The table lists the density of states near the Fermi level and mean nearest-neighbour distance of 12 crystals of space group P-6m2, calculated with r2SCAN in VASP 6.6.1.

| crystal | DOS within 0.2 eV of the Fermi level (states/eV per atom) | mean nearest-neighbour distance (Å) |
|---|---|---|
| HfTa3 | 1.31 | 2.9518 |
| SrAlSi | 0.39 | 2.7780 |
| Li2CdPb | 0.43 | 2.6943 |
| TiTaSi2 | 0.40 | 2.6601 |
| Li2CdSn | 0.45 | 2.6320 |
| TaInS2 | 0.34 | 2.5645 |
| TiCu7 | 0.50 | 2.5509 |
| Na2BrN | 0.31 | 2.4235 |
| Nb2MoCN2 | 0.29 | 2.1954 |
| Co4AsC2Cl | 0.40 | 2.0920 |
| In2CuSnO6 | 0.09 | 2.0135 |
| ZnBC | 0.24 | 1.9242 |

The density of states near the Fermi level ranges from 0.09 states/eV per atom for In2CuSnO6 to 1.31 states/eV per atom for HfTa3. A higher density of states near the Fermi level mostly goes with a larger mean nearest-neighbour distance. An exception is TiCu7: its density of states near the Fermi level is higher than that of SrAlSi (0.50 states/eV per atom against 0.39 states/eV per atom), yet its mean nearest-neighbour distance is smaller (2.5509 Å against 2.7780 Å).